## Crystals that contain lead, calculated mean nearest-neighbour distance and band gap

The table below lists the mean nearest-neighbour distance and band gap of 12 crystals that contain lead, calculated with MS-B86bl in VASP.

| crystal | structure | mean nearest-neighbour distance (Å) | band gap (eV) |
|---|---|---|---|
| SiPb6O8 | F-43m | 2.019 | 2.4 |
| PbS | zinc blende | 2.880 | 1.1 |
| Hg3PbS4 | P-43m | 2.632 | 0.7 |
| HgPbS2 | P-4m2 | 2.673 | 0.7 |
| SnPbSe2 | R3m | 2.902 | 0.7 |
| SnPbTeSe | Pc | 2.935 | 0.5 |
| SnPbTeSe | Pm | 2.927 | 0.4 |
| SnPbTe2 | R3m | 3.081 | 0.3 |
| HgPb3S4 | P-43m | 2.715 | 0.2 |
| MnCo2Pb | Heusler | 2.629 | 0.0 |
| BaPbO3 | cubic perovskite | 2.354 | 0.0 |
| PbSe | CsCl type | 3.257 | 0.0 |

We found no clear connection between the mean nearest-neighbour distance and the band gap of these crystals.